### Computed band gap, surface energy and ionisation energy in films that contain phosphorus

Here we consider 13 films that contain phosphorus and report their band gap, surface energy and ionisation energy, which were calculated at the LDA level with CP2K.

| crystal | crystal structure | film | band gap (eV) | surface energy (J/m²) | ionisation energy (eV) |
|---|---|---|---|---|---|
| B6AsP2N3(10-10) | P31m | 8.7 Å | 0.52 | 0.137 | 4.69 |
| Al2PN(11-20) | P3m1 | 6.9 Å | 1.57 | 0.573 | 5.40 |
| In3SbAsP(100) | Imm2 | 8.6 Å | 0.61 | 0.599 | 4.81 |
| Al5SbAs2P2(010) | Imm2 | 4.0 Å | 1.29 | 0.762 | 5.08 |
| Ga3As2P(010) | Imm2 | 17.8 Å | 0.82 | 0.818 | 5.00 |
| GaIn2P3(010) | Imm2 | 18.2 Å | 0.95 | 0.836 | 5.20 |
| Ga2AsP(11-20) | R3m | 5.9 Å | 0.18 | 0.931 | 5.26 |
| Al2GaAs2P(010) | Imm2 | 11.9 Å | 1.04 | 0.959 | 5.29 |
| AlP(10-10) | wurtzite | 16.7 Å | 1.73 | 0.983 | 5.78 |
| Al3AsP2(100) | Pmn2_1 | 9.9 Å | 0.89 | 1.042 | 5.67 |
| GaAlP2(100) | P-4m2 | 9.6 Å | 0.83 | 1.067 | 5.61 |
| BP(110) | zinc blende | 6.4 Å | 0.50 | 2.391 | 5.87 |
| B6P(0001) | R-3m | 7.9 Å | 1.14 | 3.184 | 5.57 |

In most cases, a crystal with a higher surface energy than another also has a higher ionisation energy. Among the departures from this tendency is Ga3As2P(010). Its surface energy of 0.818 J/m² exceeds the 0.573 J/m² of Al2PN(11-20), whereas its ionisation energy (5.00 eV) is lower than the 5.40 eV found for Al2PN(11-20). B6P(0001) and AlP(10-10) form one more exception. The surface energy is higher for B6P(0001) (3.184 J/m²) than for AlP(10-10) (0.983 J/m²), whereas the ionisation energy of B6P(0001) is lower, with 5.57 eV against 5.78 eV for AlP(10-10). The highest surface energy in the table belongs to B6P(0001) (3.184 J/m²), and the lowest to B6AsP2N3(10-10) (0.137 J/m²).